## Bulk modulus, elastic constant C44 and shear modulus across a set of crystals that contain cadmium

For this report, 10 crystals that contain cadmium were studied. Their bulk modulus, elastic constant C44 and shear modulus, as calculated with MACE-MPA-0 in MACE 0.3.16, are shown in the table.

```
crystal,structure,bulk modulus (GPa),C44 (GPa),shear modulus (GPa)
Cd3Hg3SeS5,P3m1,47.8,12.1,14.03
Nb2Cd3As4,P-43m,58.8,16.7,16.96
ZnCdSe2,I-42d,47.0,27.1,18.06
Cd2SiGeO6,R3,152.0,28.6,54.58
Cd3Pd,Cu3Au type,77.5,33.0,23.20
PrMg2Cd,Heusler,41.9,33.9,27.50
LaCdPO,R-3m,93.6,43.5,40.24
MgCd4O5,R-3m,126.5,46.4,48.69
CdNi3C,Pm-3m,174.3,57.4,64.13
MgAl3GaCdO8,R3m,168.5,59.5,71.54
```

Among these crystals, the elastic constant C44 is highest for MgAl3GaCdO8 (59.5 GPa) and lowest for Cd3Hg3SeS5 (12.1 GPa). As a rough trend, the shear modulus is higher for crystals whose elastic constant C44 is higher.

PrMg2Cd and Cd2SiGeO6 go against this tendency. PrMg2Cd has the higher elastic constant C44 of the two (33.9 GPa against 28.6 GPa), but its shear modulus (27.50 GPa) is lower than that of Cd2SiGeO6 (54.58 GPa). A mean elastic constant C44 of 46.6 GPa is found for the 3 crystals that contain magnesium, while the other crystals have a mean of 31.2 GPa.